Data: elastic constant C11 and bulk modulus of crystals that contain gallium

For each of 9 crystals that contain gallium, the table gives elastic constant C11 and bulk modulus. These are PET-MAD-S 1.6 results obtained with UPET.

```json
[
  {"crystal": "Ga2Pt (antifluorite)", "C11 (GPa)": 123.7, "bulk modulus (GPa)": 109},
  {"crystal": "YGaIn2O6 (R3)", "C11 (GPa)": 295.0, "bulk modulus (GPa)": 167},
  {"crystal": "LiGaF4 (P-43m)", "C11 (GPa)": 64.9, "bulk modulus (GPa)": 49},
  {"crystal": "GaP (zinc blende)", "C11 (GPa)": 122.8, "bulk modulus (GPa)": 78},
  {"crystal": "AlGaIn2Sb2As2 (P-4m2)", "C11 (GPa)": 95.0, "bulk modulus (GPa)": 53},
  {"crystal": "GaW4Se8 (F-43m)", "C11 (GPa)": 149.0, "bulk modulus (GPa)": 95},
  {"crystal": "Ga2AsP (P3m1)", "C11 (GPa)": 135.8, "bulk modulus (GPa)": 71},
  {"crystal": "GaBi (zinc blende)", "C11 (GPa)": 64.2, "bulk modulus (GPa)": 43},
  {"crystal": "ScAl5Ga2N8 (P-42m)", "C11 (GPa)": 272.5, "bulk modulus (GPa)": 190}
]
```

The table shows a tendency toward a higher bulk modulus in crystals with a higher elastic constant C11. Compare YGaIn2O6 and ScAl5Ga2N8: elastic constant C11 295.0 GPa against 272.5 GPa, bulk modulus 167 GPa against 190 GPa. Here the higher elastic constant C11 comes with a bulk modulus that is lower.